Calculated density, mean nearest-neighbour distance and formation energy for crystals of three elements

10 crystals of three elements were calculated with PBE in Quantum ESPRESSO. The table gives their density, mean nearest-neighbour distance and formation energy. The mean atomic mass is derived from the composition alone, not from the calculations. PBE usually gives volumes slightly larger than measured, and so densities slightly too low.

| crystal | density (g/cm³) | mean nearest-neighbour distance (Å) | formation energy (eV/atom) | mean atomic mass (u) |
|---|---|---|---|---|
| GaAlN2 (P3m1) | 4.6 | 1.9232 | -0.9273 | 31 |
| BaCu2O2 (I4_1/amd) | 5.8 | 2.0084 | -1.3375 | 59 |
| Zn2CdO3 (Cmc2_1) | 5.9 | 2.0300 | -1.2618 | 49 |
| MnCuO2 (P4/mmm) | 5.9 | 2.0534 | -0.9351 | 38 |
| TaAlC2 (R-3m) | 9.1 | 2.1881 | -0.1486 | 58 |
| Mg2PI (P3m1) | 3.3 | 2.6650 | -0.8227 | 52 |
| YZn4Al8 (I4/mmm) | 4.2 | 2.6913 | -0.0866 | 44 |
| Ti6PdPt (P4/mmm) | 7.5 | 2.8264 | -0.3540 | 74 |
| Cd3Hg2Te5 (R3m) | 6.3 | 2.8684 | -0.3406 | 138 |
| KLaBi (I4/mmm) | 5.1 | 3.5146 | -0.5507 | 129 |

KLaBi has the largest mean nearest-neighbour distance in the table, 3.5146 Å, and GaAlN2 the smallest, 1.9232 Å. Where the mean atomic mass is higher, the mean nearest-neighbour distance is usually larger too. Compare BaCu2O2 with YZn4Al8: mean atomic mass 59 u and 44 u, mean nearest-neighbour distance 2.0084 Å and 2.6913 Å. Here the higher mean atomic mass comes with the smaller mean nearest-neighbour distance.